**Table of formation energy, lattice parameter c and lattice parameter b for crystals of space group Imm2 that contain tellurium**

In the table, 11 crystals of space group Imm2 that contain tellurium are given with their formation energy, lattice parameter c and lattice parameter b, which were obtained from rev-vdW-DF2 calculations in VASP 6.6.1.

<table>
<tr><th>crystal</th><th>formation energy (eV/atom)</th><th>c (Å)</th><th>b (Å)</th></tr>
<tr><td>Re2Te3Se</td><td>0.09</td><td>6.30</td><td>27.1655</td></tr>
<tr><td>Pt3WTe8</td><td>-0.04</td><td>6.60</td><td>25.3999</td></tr>
<tr><td>ReMo3Te8</td><td>-0.15</td><td>6.15</td><td>28.4032</td></tr>
<tr><td>W2Te3Se</td><td>-0.16</td><td>6.01</td><td>28.0089</td></tr>
<tr><td>TaMo3Te8</td><td>-0.27</td><td>6.19</td><td>27.6719</td></tr>
<tr><td>WMoTe3S</td><td>-0.32</td><td>5.95</td><td>27.6623</td></tr>
<tr><td>Ti3WTe8</td><td>-0.44</td><td>6.39</td><td>27.3685</td></tr>
<tr><td>MoTeSe</td><td>-0.46</td><td>5.90</td><td>27.3798</td></tr>
<tr><td>Hf3WTe8</td><td>-0.48</td><td>6.58</td><td>27.7935</td></tr>
<tr><td>Zr3WTe8</td><td>-0.55</td><td>6.60</td><td>27.8467</td></tr>
<tr><td>Mo2TeSe3</td><td>-0.56</td><td>5.81</td><td>26.7303</td></tr>
</table>

When the formation energy and the lattice parameter c are compared across the table, no consistent relation is found. For Re2Te3Se, a formation energy of 0.09 eV/atom is calculated, which is the highest in the table. The lowest formation energy is that of Mo2TeSe3, -0.56 eV/atom. No steady trend in formation energy is found down the group in the series Ti3WTe8 -0.44 eV/atom, Zr3WTe8 -0.55 eV/atom, Hf3WTe8 -0.48 eV/atom.